**Maximum zone-centre phonon frequency without LO shift, minimum optical phonon frequency and volume per atom of crystals that contain lead**

The maximum zone-centre phonon frequency without LO shift, minimum optical phonon frequency and volume per atom of 9 crystals that contain lead follow. They were calculated with the unnamed code, using r2SCAN.

```
crystal	max. phonon at Γ, no LO shift (cm⁻¹)	min. optical phonon at Γ (cm⁻¹)	volume per atom (Å³)
Si7Pb (R3m)	490.9	50	22.17
Si5Sn2Pb (Cmm2)	422.1	48	25.62
ScTaPb2O6 (Amm2)	749.9	46	13.82
PbTiO3 (P2_1/m)	803.4	45	15.28
Pb5SeS4 (C2/m)	217.2	29	27.20
Pb6TeSe5 (P-6m2)	149.5	19	37.15
HgPbTe2 (R3m)	130.4	10	41.36
Sn5PbSe6 (C2/m)	143.6	-50	27.57
La2Pb (P6_3/mmc)	107.4	-74	33.11
```

The volume per atom is largest for HgPbTe2, 41.36 Å³, and smallest for ScTaPb2O6, 13.82 Å³. There is a negative tendency. Where the volume per atom is larger, the maximum zone-centre phonon frequency without LO shift is mostly lower. Compare PbTiO3 and ScTaPb2O6. The volume per atom of PbTiO3 is larger: 15.28 Å³ against 13.82 Å³. But its maximum zone-centre phonon frequency without LO shift is higher: 803.4 cm⁻¹ against 749.9 cm⁻¹.

In this table a negative frequency stands for an imaginary one. An imaginary frequency means the structure is not stable in this form.